Films with (100) faces: density of states near the Fermi level and work function

We report here the density of states near the Fermi level and work function of 14 films with (100) faces, as calculated at the PBEsol level in CP2K. All calculations were carried out on structures relaxed beforehand with PBE.

| crystal | crystal structure | film | DOS within 0.2 eV of the Fermi level (states/eV per atom) | work function (eV) |
|---|---|---|---|---|
| CuAg2Sn(100) | Pmn2_1 | 7.1 Å | 0.32 | 4.58 |
| Cu5Pd(100) | C2/m | 6.3 Å | 0.41 | 5.00 |
| Ti2NbN3(100) | C2/m | 12.9 Å | 0.44 | 3.11 |
| TiNiSi2(100) | Pmn2_1 | 7.6 Å | 0.47 | 4.46 |
| Ni2SiGe(100) | Pmn2_1 | 5.1 Å | 0.49 | 4.64 |
| AlNiCu(100) | Imm2 | 9.7 Å | 0.51 | 4.50 |
| W3Si4Ge2(100) | C2/m | 16.0 Å | 0.52 | 4.53 |
| NiPtSi2(100) | Pmn2_1 | 3.5 Å | 0.53 | 4.58 |
| NbMoSi4(100) | Cmmm | 9.2 Å | 0.61 | 4.37 |
| CoIrSiGe(100) | P2_1 | 13.9 Å | 0.70 | 4.64 |
| Ni2B(100) | I4/mcm | 9.9 Å | 0.72 | 4.25 |
| BaNiS2(100) | P4/nmm | 6.6 Å | 0.75 | 4.01 |
| TiPtSi2(100) | Pmn2_1 | 5.4 Å | 0.97 | 4.49 |
| Rh5Ir(100) | – | 13 Å, Rh at the surface | 1.40 | 5.36 |

No clear relationship between the work function and the density of states near the Fermi level is apparent in this table.